# The electron affinity, ionisation energy and minimum direct gap of films with (11-20) faces

This section collects the electron affinity, ionisation energy and minimum direct gap of 11 films with (11-20) faces. Every value was obtained from PBEsol calculations carried out in GPAW 26.7.0. The crystal structures were not relaxed with the method used for the properties but, in a preceding step, with PBE.

```
crystal           crystal structure             film  electron affinity (eV)  ionisation energy (eV)  minimum direct gap (eV)
NaBiF4(11-20)                  R-3m            4.1 Å                    2.53                     6.9                      4.4
SiGeSn2(11-20)                  R3m  4.3 Å, H-capped                    3.35                     5.0                      1.9
GaIn2SbP2(11-20)               P3m1            8.5 Å                    3.86                     4.8                      1.0
Ga2AsP(11-20)                  P3m1            4.0 Å                    3.68                     5.6                      1.9
ZnS(11-20)                 wurtzite            7.7 Å                    3.69                     6.3                      2.6
SiPbC2(11-20)                   R3m            3.4 Å                    4.22                     4.8                      0.6
GeSn2C(11-20)                   R3m            7.9 Å                    4.01                     4.2                      0.3
BaAg2S2(11-20)                P-3m1            8.8 Å                    3.13                     4.1                      1.0
CsRbICl(11-20)                  R3m            5.1 Å                    1.53                     5.4                      3.8
MgBeO2(11-20)                  P3m1            4.5 Å                    2.25                     5.5                      3.3
AlB2P3(11-20)                  P3m1            8.5 Å                    4.78                     5.2                      0.8
```

The electron affinity and the minimum direct gap broadly move in opposite directions. Where the electron affinity is larger, the minimum direct gap is usually smaller. A counterexample is provided by ZnS(11-20), whose electron affinity of 3.69 eV is larger than the 3.13 eV of BaAg2S2(11-20), while its minimum direct gap of 2.6 eV is larger than that of BaAg2S2(11-20), which is 1.0 eV. At 4.4 eV, the minimum direct gap of NaBiF4(11-20) is largest among these crystals, and at 0.3 eV, that of GeSn2C(11-20) is smallest.